### Calculated mean nearest-neighbour distance and minimum optical phonon frequency for crystals of space group I-42m

The table holds calculated mean nearest-neighbour distance and minimum optical phonon frequency for 9 crystals of space group I-42m. All runs used SevenNet-0+D3(BJ) in SevenNet 0.13.0.

| crystal | mean nearest-neighbour distance (Å) | min. optical phonon at Γ (cm⁻¹) |
|---|---|---|
| Cu2HgGeS4 | 2.3013 | 40.64 |
| Zr3HfS8 | 2.5782 | 59.43 |
| LaYAl2O6 | 2.0006 | -107.86 |
| LuYAl2O6 | 1.9582 | -174.03 |
| CdCu2SiTe4 | 2.5742 | 28.48 |
| LaLuAl2O6 | 1.9900 | -134.09 |
| Zr2HfTiSe8 | 2.6100 | 54.74 |
| YScAl2O6 | 1.9468 | -218.52 |
| LaScAl2O6 | 1.9785 | -185.30 |

The largest mean nearest-neighbour distance in the table belongs to Zr2HfTiSe8, at 2.6100 Å, and the smallest to YScAl2O6, at 1.9468 Å. Crystals with a larger mean nearest-neighbour distance mostly have a higher minimum optical phonon frequency as well, though not in every case. I note an exception in CdCu2SiTe4 and Cu2HgGeS4. The mean nearest-neighbour distance is 2.5742 Å for CdCu2SiTe4 and 2.3013 Å for Cu2HgGeS4, and the minimum optical phonon frequency is 28.48 cm⁻¹ and 40.64 cm⁻¹, so the minimum optical phonon frequency of CdCu2SiTe4 is lower. Negative entries in this table are imaginary frequencies. They show that the structure is not stable in this form.